# Calculated values of maximum zone-centre phonon frequency without LO shift, mean nearest-neighbour distance and Poisson's ratio for crystals of space group Fdd2

The following table gives the maximum zone-centre phonon frequency without LO shift, mean nearest-neighbour distance and Poisson's ratio for 7 crystals of space group Fdd2. These values come from MACE-MPA-0 calculations carried out in MACE.

```
crystal  max. phonon at Γ, no LO shift (cm⁻¹)  mean nearest-neighbour distance (Å)  Poisson's ratio
Au2Se3                                 204.25                                2.520             0.35
ZrP2S6                                 544.49                                2.091             0.30
HfP2S6                                 592.62                                2.091             0.30
Sr3Sb4                                 141.99                                3.131             0.30
WSiGe                                  316.63                                2.591             0.29
NaBiTe2                                118.26                                3.040             0.23
VSiGe                                  355.33                                2.523             0.23
```

Of the crystals in the table, HfP2S6 has the highest maximum zone-centre phonon frequency without LO shift (592.62 cm⁻¹) and NaBiTe2 the lowest maximum zone-centre phonon frequency without LO shift (118.26 cm⁻¹). Crystals with a larger mean nearest-neighbour distance tend to have a lower maximum zone-centre phonon frequency without LO shift. The trend does not hold for Sr3Sb4 and NaBiTe2. Although the mean nearest-neighbour distance of Sr3Sb4 is larger (3.131 Å compared with 3.040 Å), its maximum zone-centre phonon frequency without LO shift is higher, at 141.99 cm⁻¹ against 118.26 cm⁻¹.